# Calculated bulk modulus, Young's modulus, mean nearest-neighbour distance and density of crystals of space group I4/mmm

In VASP, with PBE, the bulk modulus, Young's modulus, mean nearest-neighbour distance and density were calculated for 6 crystals of space group I4/mmm, and the table reports the results.

```json
[
  {"crystal": "CrN", "bulk modulus (GPa)": 245.81, "Young's modulus (GPa)": 369.3, "mean nearest-neighbour distance (Å)": 2.060, "density (g/cm³)": 6.2},
  {"crystal": "Zr5CN4", "bulk modulus (GPa)": 244.39, "Young's modulus (GPa)": 386.4, "mean nearest-neighbour distance (Å)": 2.302, "density (g/cm³)": 7.1},
  {"crystal": "Al2Co", "bulk modulus (GPa)": 142.23, "Young's modulus (GPa)": 169.2, "mean nearest-neighbour distance (Å)": 2.506, "density (g/cm³)": 4.8},
  {"crystal": "Na2Li4CdCl8", "bulk modulus (GPa)": 23.79, "Young's modulus (GPa)": 32.3, "mean nearest-neighbour distance (Å)": 2.679, "density (g/cm³)": 2.5},
  {"crystal": "Zr2Zn", "bulk modulus (GPa)": 97.84, "Young's modulus (GPa)": 93.8, "mean nearest-neighbour distance (Å)": 2.933, "density (g/cm³)": 6.7},
  {"crystal": "K5Sr2P3", "bulk modulus (GPa)": 19.81, "Young's modulus (GPa)": 29.2, "mean nearest-neighbour distance (Å)": 3.320, "density (g/cm³)": 2.2}
]
```

Where the mean nearest-neighbour distance is larger, the bulk modulus is usually lower. Compare Zr2Zn and Na2Li4CdCl8. Although the mean nearest-neighbour distance of Zr2Zn is larger (2.933 Å against 2.679 Å), its bulk modulus (97.84 GPa) is higher than the 23.79 GPa of Na2Li4CdCl8. Of all entries, K5Sr2P3 shows the largest mean nearest-neighbour distance and CrN the smallest, with 3.320 Å and 2.060 Å respectively.